# Survey of crystals that contain copper with respect to bulk modulus, density and volume per atom

This section reports calculated bulk modulus, density and volume per atom for 11 crystals that contain copper. All values were obtained with HSE06 as implemented in the unnamed plane-wave code.

| crystal | bulk modulus (GPa) | density (g/cm³) | volume per atom (Å³) |
|---|---|---|---|
| Ga4Cu2P2SeS3 (C2) | 79 | 4.46 | 19.959 |
| Ga2CuPSe2 (I-4m2) | 72 | 5.03 | 21.548 |
| Sc3CoCu2 (P-3m1) | 100 | 5.39 | 16.486 |
| Ti3Cu (Pm-3n) | 130 | 5.58 | 15.410 |
| Zr3Al3NiCu2 (P-62m) | 133 | 6.11 | 16.316 |
| Zr2Ti2CuAg (P4mm) | 115 | 6.79 | 18.319 |
| InCu7 (Fm-3m) | 116 | 8.79 | 13.213 |
| CuAg (Pmmn) | 102 | 9.44 | 15.081 |
| Cu2Mo (P6/mmm) | 192 | 9.56 | 12.908 |
| CuAu2Sn3 (R-3c) | 82 | 10.37 | 21.718 |
| InCu2Au (P4/mmm) | 115 | 11.63 | 15.667 |

- Crystals with a larger volume per atom tend to have a lower bulk modulus, although the relation is not strict.
- One departure from the trend concerns Zr3Al3NiCu2 and CuAg. With a volume per atom of 16.316 Å³, Zr3Al3NiCu2 lies above CuAg at 15.081 Å³, but its bulk modulus, 133 GPa, is higher than that of CuAg, 102 GPa.
- At the two ends of the range in bulk modulus are Ga2CuPSe2, with 72 GPa, and Cu2Mo, with 192 GPa.